Below are 8 films that contain selenium. For each, electron affinity and minimum direct gap were computed with HSE06 in the unnamed plane-wave code. Before these calculations, each structure was relaxed with r2SCAN.

| crystal | crystal structure | film | electron affinity (eV) | minimum direct gap (eV) |
|---|---|---|---|---|
| SnPbSe2(11-20) | R-3m | 8.7 Å | 3.418 | 1.48 |
| RuPSe(010) | P2_1/c | 5.9 Å | 4.547 | 0.92 |
| FeAsSe(001) | P2_1/c | 10.8 Å | 4.459 | 1.23 |
| BeAg2SnSe4(100) | I-4 | 8.8 Å | 3.670 | 1.77 |
| In2AgAsSe2(100) | I-4m2 | 4.3 Å | 3.977 | 1.12 |
| CuGeAsSe(11-20) | R3m | 7.9 Å | 4.609 | 1.19 |
| Al2CuAsSe2(100) | I-4m2 | 3.9 Å | 3.578 | 1.82 |
| Zn3Hg2SeS4(11-20) | R3m | 5.9 Å | 3.850 | 2.65 |

- Crystals with a larger electron affinity tend to have a smaller minimum direct gap.
- Zn3Hg2SeS4(11-20) breaks the tendency. With 3.850 eV, its electron affinity is larger than the 3.418 eV of SnPbSe2(11-20). Its minimum direct gap of 2.65 eV is larger than the 1.48 eV of SnPbSe2(11-20).
- No crystal in the table exceeds CuGeAsSe(11-20) in electron affinity, at 4.609 eV. None falls below SnPbSe2(11-20), at 3.418 eV.